# Crystals of space group I-42d that contain selenium: lattice parameter c and Poisson's ratio from calculation

Listed here are 8 crystals of space group I-42d that contain selenium together with their lattice parameter c and Poisson's ratio, which were obtained from PBEsol calculations in Quantum ESPRESSO.

| crystal | c (Å) | Poisson's ratio |
|---|---|---|
| TlAgSe2 | 12.232 | 0.3813 |
| Mg2TeSe | 12.328 | 0.3566 |
| GaCuSe2 | 11.065 | 0.3133 |
| LiGaSe2 | 10.784 | 0.3088 |
| Al2GeSe | 11.557 | 0.2809 |
| SiSe2 | 9.061 | 0.2255 |
| Be2TeSe | 10.728 | 0.2247 |
| B2SeC | 8.409 | 0.1466 |

There is a general tendency for the Poisson's ratio to be higher where the lattice parameter c is larger. Compared with TlAgSe2, Mg2TeSe has a larger lattice parameter c (12.328 Å vs. 12.232 Å) and still a lower Poisson's ratio (0.3566 vs. 0.3813), contrary to the trend.